**Elastic constant C12, elastic constant C33 and shear modulus for a set of crystals that contain barium**

We report the elastic constant C12, elastic constant C33 and shear modulus of 12 crystals that contain barium, calculated at the PBEsol level with the unnamed plane-wave code.

| crystal | C12 (GPa) | C33 (GPa) | shear modulus (GPa) |
|---|---|---|---|
| Ba2GaSbO6 (P4/mmm) | 91.35 | 205.1 | 95.72 |
| Ba2ScTaO6 (P4/mmm) | 89.15 | 270.4 | 100.55 |
| BaCaHf2O6 (P4/mmm) | 82.66 | 357.3 | 90.34 |
| BaAlBO3F2 (P-62c) | 78.70 | 95.4 | 40.41 |
| BaCa2F6 (P-3m1) | 58.04 | 121.5 | 29.23 |
| Ba3AlO5 (I4/mcm) | 45.81 | 142.0 | 37.97 |
| BaHfZn2 (P4/mmm) | 42.49 | 97.9 | 29.71 |
| BaTaS3 (P6_3/mmc) | 38.32 | 169.6 | 14.78 |
| Ba3SnO5 (I4/mcm) | 32.55 | 121.0 | 34.99 |
| BaGa3Cu (I4mm) | 24.17 | 90.0 | 34.04 |
| Ba8Bi4H2O (I4/mmm) | 19.43 | 66.4 | 20.43 |
| BaLi5 (P6/mmm) | 8.82 | 17.2 | 4.63 |

Elastic constants C33 range from 17.2 GPa for BaLi5 to 357.3 GPa for BaCaHf2O6. Where the elastic constant C33 is higher, the elastic constant C12 is usually higher too. This does not hold for BaTaS3 and BaAlBO3F2: BaTaS3 has the higher elastic constant C33 (169.6 GPa against 95.4 GPa), but its elastic constant C12 is lower (38.32 GPa against 78.70 GPa).